**Overview of maximum atomic spin moment and band gap for crystals that contain potassium**

Below are 16 crystals that contain potassium with their maximum atomic spin moment and band gap, as calculated in GPAW with PBE. These calculations start from structures that had already been relaxed with PBEsol.

```
crystal            max. spin moment of an atom (μB)  band gap (eV)
KMnAgS2 (I-4m2)                                 4.1            0.7
KCrAs2S7 (C2)                                   2.5            0.5
KHf2FeO6 (Amm2)                                 3.8            0.5
KCrSbAsS7 (P1)                                  2.5            0.5
KFeS2 (C2/c)                                    2.5            0.4
KMnAs (P4/nmm)                                  3.4            0.4
KFeSe2 (C2/c)                                   2.7            0.4
KLiMnS2 (I-4m2)                                 4.1            0.3
KFeTe2 (C2/c)                                   2.7            0.1
KYIrO4 (I4mm)                                   0.0            0.0
KCrAs (P4/nmm)                                  1.8            0.0
K2IrF6 (P-3m1)                                  0.7            0.0
KTiPCl (R3m)                                    0.7            0.0
RbKCu2Br3Cl3 (Cm)                               0.1            0.0
K2MoCl6 (Fm-3m)                                 1.6            0.0
KCoSe2 (C2/c)                                   1.1            0.0
```

The mean maximum atomic spin moment is 3.9 μB for the 3 crystals that contain manganese and 1.7 μB for all other crystals in the table. On the whole, the band gap and the maximum atomic spin moment go up together: a larger band gap tends to come with a larger maximum atomic spin moment. The trend breaks for KCrAs2S7 and KLiMnS2. KCrAs2S7 has a band gap of 0.5 eV and KLiMnS2 one of 0.3 eV, yet the maximum atomic spin moment is 2.5 μB for KCrAs2S7 and 4.1 μB for KLiMnS2, so smaller for KCrAs2S7. KCrSbAsS7 and KMnAs also go against the trend: the band gap of KCrSbAsS7 is larger (0.5 eV against 0.4 eV), yet its maximum atomic spin moment is smaller (2.5 μB against 3.4 μB).

A word of caution: some of these crystals exist only on paper, and calculations of this kind can't tell us which ones can be made.